For 9 crystals that contain aluminium, we compute the effective hole mass and formation energy with rSCAN, using GPAW 26.7.0, and collect the results in the table below.

| crystal | hole mass (mₑ) | formation energy (eV/atom) |
|---|---|---|
| ZnAlGaSiAs4 (I-4) | 0.22 | -0.413 |
| Al6SbAs2P3 (P3m1) | 0.29 | -0.599 |
| Al2AsP (Cm) | 0.35 | -0.707 |
| Al3As2P (Cmc2_1) | 0.37 | -0.682 |
| Al2CS (P3m1) | 0.55 | -0.631 |
| ZrAl2PbO6 (I-42m) | 0.76 | -2.807 |
| SrZrAl2O6 (I-42m) | 1.02 | -3.300 |
| BaZrAl2O6 (I-42m) | 1.03 | -3.160 |
| SrTiAl2O6 (R32) | 1.33 | -3.063 |

At 1.33 mₑ, the effective hole mass of SrTiAl2O6 is the largest effective hole mass in the table. The smallest effective hole mass belongs to ZnAlGaSiAs4, with 0.22 mₑ. Most crystals follow one pattern here: the higher the formation energy, the smaller the effective hole mass. Al2CS does not follow this trend. Its formation energy is higher than that of Al2AsP (-0.631 eV/atom against -0.707 eV/atom), but its effective hole mass is larger (0.55 mₑ against 0.35 mₑ). The same happens with SrTiAl2O6 and SrZrAl2O6. SrTiAl2O6 has the higher formation energy, at -3.063 eV/atom compared with -3.300 eV/atom for SrZrAl2O6, but its effective hole mass is larger, at 1.33 mₑ against 1.02 mₑ. Taking the 4 crystals that contain oxygen as one group, we obtain a mean effective hole mass of 1.04 mₑ. The other crystals give 0.36 mₑ.